Crystals that contain barium and their net spin moment per atom and volume per atom

Below are 10 crystals that contain barium. We calculated their net spin moment per atom and volume per atom with PBE+U, using VASP.

```
crystal               net moment per atom (μB)  volume per atom (Å³)
Ba3Eu2Hg5Sn (P-6m2)                      1.351                  34.7
Ba3Eu2Nb4O15 (P-3m1)                     0.583                  14.5
Ba5Mn2SbO10 (I4/mmm)                     0.400                  16.5
BaCrO3 (P-3m1)                           0.200                  13.1
Ba2Al6FeO12 (R-3)                        0.190                  15.0
BaVSi3O9 (Cc)                            0.071                  13.7
BaCo2Bi2O8 (R-3)                         0.000                  15.8
Ba3InCoO6 (R-3c)                         0.000                  15.5
Ba2TaVO6 (I4/mmm)                        0.000                  13.7
BaMn2AgF7 (Imma)                         0.000                  16.2
```

We find no clear link between net spin moment per atom and volume per atom in this data.